Calculations with PBE in VASP 6.6.1 give the formation energy and band gap of the 8 crystals that contain zinc shown in the table. Mean atomic mass is fixed by the formula and needs no calculation.

| crystal | structure | mean atomic mass (u) | formation energy (eV/atom) | band gap (eV) |
|---|---|---|---|---|
| MgZnAl3InO8 | Cm | 29.53 | -2.440 | 2.57 |
| Mg3Zn3P4 | P-43m | 39.30 | -0.278 | 0.74 |
| ZnAl | Cm | 46.18 | 0.024 | 0.00 |
| Zn2CdSnO4 | C2/m | 53.23 | -1.050 | 0.84 |
| Zr3TiZnAl3 | Pm | 58.48 | -0.372 | 0.00 |
| YbZnS2 | R-3m | 75.64 | -1.335 | 2.17 |
| Mg2ZnCdAgAu | P-6m2 | 88.54 | -0.235 | 0.00 |
| ZnHg2PbTe2S2 | P3m1 | 124.13 | -0.225 | 0.00 |

Band gap and formation energy tend to move in opposite directions, a larger band gap mostly going with a lower formation energy. Mg3Zn3P4 departs from this: its band gap is larger than that of Zr3TiZnAl3 (0.74 eV against 0.00 eV), yet its formation energy is higher (-0.278 eV/atom against -0.372 eV/atom).